## Degree of spin polarisation near the Fermi level, density of states near the Fermi level, Fermi velocity and maximum atomic spin moment for a set of crystals of two elements

This table records the degree of spin polarisation near the Fermi level, density of states near the Fermi level, Fermi velocity and maximum atomic spin moment calculated for 6 crystals of two elements. VASP 6.6.1 was used with LDA throughout. The geometries used here came from an earlier relaxation with r2SCAN.

```
crystal   structure  degree of spin polarisation (%)  DOS within 0.2 eV of the Fermi level (states/eV per atom)  mean Fermi velocity (×10⁵ m/s)  max. spin moment of an atom (μB)
MnAl      CsCl type                            77.24                                                        1.2                            2.33                             1.876
GaFe      CsCl type                            72.12                                                        1.3                            2.52                             0.734
MnPt3    Cu3Au type                            32.25                                                        0.9                            3.63                             3.599
MnPt         P4/mmm                            28.34                                                        0.6                            4.61                             3.711
ThMn2        I4/mmm                            10.32                                                        1.7                            2.36                             2.518
MnPd3    Cu3Au type                             6.10                                                        1.2                            2.86                             3.774
```

- Crystals with a higher degree of spin polarisation near the Fermi level mostly had a smaller maximum atomic spin moment.
- The tendency did not hold for MnAl and GaFe. MnAl had a degree of spin polarisation near the Fermi level of 77.24 % and a maximum atomic spin moment of 1.876 μB, while GaFe had 72.12 % and 0.734 μB, so the higher degree of spin polarisation near the Fermi level came with the larger maximum atomic spin moment.
- The calculated maximum atomic spin moment was largest for MnPd3 (3.774 μB) and smallest for GaFe (0.734 μB).